A table of distance to the site's neighbours and change in volume per atom for point defects in crystals that contain tin

Each row of the table below is one of 10 point defects in crystals that contain tin. The columns give the distance to the site's neighbours and change in volume per atom, which we calculated with PBEsol in VASP.

| crystal | crystal structure | defect | mean distance to neighbours (Å) | change in volume (%) |
|---|---|---|---|---|
| CsRbSnI6 | F-43m | 4.17% Te | 2.85 | -1.0 |
| LiMgPtSn | F-43m | Ti-doped, cell of 32 atoms | 2.73 | -0.5 |
| Si2GeSn | P-4m2 | Sb-doped, +2% biaxial strain in the (001) plane, cell of 32 atoms | 2.62 | -0.3 |
| Cs2SnBr6 | Fm-3m | 4.17% Se | 2.57 | -0.4 |
| Si5GeSn4 | R3m | 6.67% P | 2.52 | -0.3 |
| Si5Sn | P3m1 | 5% Ga | 2.41 | 0.2 |
| Si3Sn3N8 | Pm | Bi-doped, cell of 28 atoms | 2.19 | 5.5 |
| Mg2SiSnN4 | I-4 | 6.25% S | 2.19 | 4.4 |
| NaSnN | P6_3mc | 12.5% Sb | 2.15 | 1.0 |
| HfSnO4 | Cmmm | Sb-doped, +3% biaxial strain in the (001) plane, cell of 24 atoms | 2.13 | 0.6 |

Next we compared the change in volume per atom with the distance to the site's neighbours. Crystals with a larger change in volume per atom mostly had a smaller distance to the site's neighbours, though not in every case. The trend breaks for Bi-doped Si3Sn3N8 and Sb-doped HfSnO4. Although the change in volume per atom of Bi-doped Si3Sn3N8 is larger (5.5 %, compared with 0.6 % for Sb-doped HfSnO4), the distance to the site's neighbours of Bi-doped Si3Sn3N8 is larger (2.19 Å, compared with 2.13 Å). Among the crystals, 3 contain nitrogen. Their mean distance to the site's neighbours was 2.18 Å, while the others had a mean distance to the site's neighbours of 2.55 Å. Looking down the distance to the site's neighbours column, we found the largest value for CsRbSnI6 with 4.17% Te (2.85 Å) and the smallest for Sb-doped HfSnO4 (2.13 Å).